The table lists the volume per atom, Poisson's ratio and elastic constant C11 of 9 crystals that contain tellurium, calculated with PBE in VASP.

| crystal | structure | volume per atom (Å³) | Poisson's ratio | C11 (GPa) |
|---|---|---|---|---|
| MgHgTe2 | P6_3mc | 35.636 | 0.3391 | 53 |
| Hg4Te3Se | P-43m | 35.322 | 0.3448 | 45 |
| TlSbTe2 | R-3m | 34.787 | 0.2449 | 60 |
| SnPbTe2 | R-3m | 34.181 | 0.2309 | 73 |
| SnTe | rock salt | 32.960 | 0.2240 | 115 |
| Zn2Cd2Te3Se | R3m | 31.190 | 0.3132 | 68 |
| ZnCd4TeSe4 | R3m | 29.765 | 0.3445 | 66 |
| Hg2TeS | R-3m | 25.336 | 0.3896 | 72 |
| ZrSiTe | P4/nmm | 23.112 | 0.1538 | 171 |

The highest elastic constant C11 in the table belongs to ZrSiTe, at 171 GPa, and the lowest to Hg4Te3Se, at 45 GPa. As the volume per atom increases, the elastic constant C11 mostly decreases. The tendency fails for SnPbTe2 and ZnCd4TeSe4. Although SnPbTe2 has the larger volume per atom, 34.181 Å³ against 29.765 Å³, its elastic constant C11 of 73 GPa is higher than the 66 GPa of ZnCd4TeSe4. Of the crystals listed, 3 contain mercury. Their mean elastic constant C11 is 57 GPa, while that of the others is 92 GPa.